### Computed density of states near the Fermi level and net spin moment per atom of films that contain silver

The following table holds the density of states near the Fermi level and net spin moment per atom of 6 films that contain silver. Each value was obtained from an r2SCAN calculation in VASP 6.6.1. A separate relaxation with PBEsol supplied the crystal structures.

| crystal | crystal structure | film | DOS within 0.2 eV of the Fermi level (states/eV per atom) | net moment per atom (μB) |
|---|---|---|---|---|
| CoCu3Ag(100) | – | 7 Å, Ag at the surface | 0.4 | 0.379 |
| Ta5Co9Ag6(0001) | – | 10 Å, Ag at the surface | 0.5 | 0.165 |
| CoCuAg(001) | – | 11 Å, Ag at the surface | 0.7 | 0.587 |
| Ni2Ag3Pt3(111) | – | 9 Å, Pt at the surface | 0.8 | 0.293 |
| Ni3Cu2Ag(11-20) | – | 7 Å, Ag at the surface | 0.8 | 0.243 |
| CeAgSb2(100) | P4/nmm | 4.4 Å | 0.4 | 0.259 |

The net spin moment per atom is largest for CoCuAg(001) (0.587 μB). It is smallest for Ta5Co9Ag6(0001) (0.165 μB). The density of states near the Fermi level and the net spin moment per atom show no clear relation in this table.